Static permittivity and minimum direct gap of crystals that contain phosphorus

Below you will find 8 crystals that contain phosphorus, together with their static permittivity and minimum direct gap. These numbers were calculated using VASP and PBE. Unlike the other columns, the mean atomic mass is simply worked out from the formula of each crystal.

```
crystal,structure,mean atomic mass (u),static relative permittivity,minimum direct gap (eV)
NbPO5,P4/nmm,29.12,11.15,3.51
Al4GaP5,R3m,33.25,10.88,2.09
Cd2P3Cl,C2/c,58.87,14.98,1.59
Al2Ga3P5,I-4m2,41.80,11.89,1.57
Al2GaInP4,P-42m,45.30,11.96,1.56
Ca4P2O,I4/mmm,34.04,32.04,1.49
Al3AsP2,Pmm2,36.30,10.79,1.45
Al3BP4,P-43m,26.96,11.11,1.32
```

The minimum direct gap ranges from 1.32 eV for Al3BP4 up to 3.51 eV for NbPO5. Knowing the mean atomic mass of a crystal in this table tells us little about its minimum direct gap.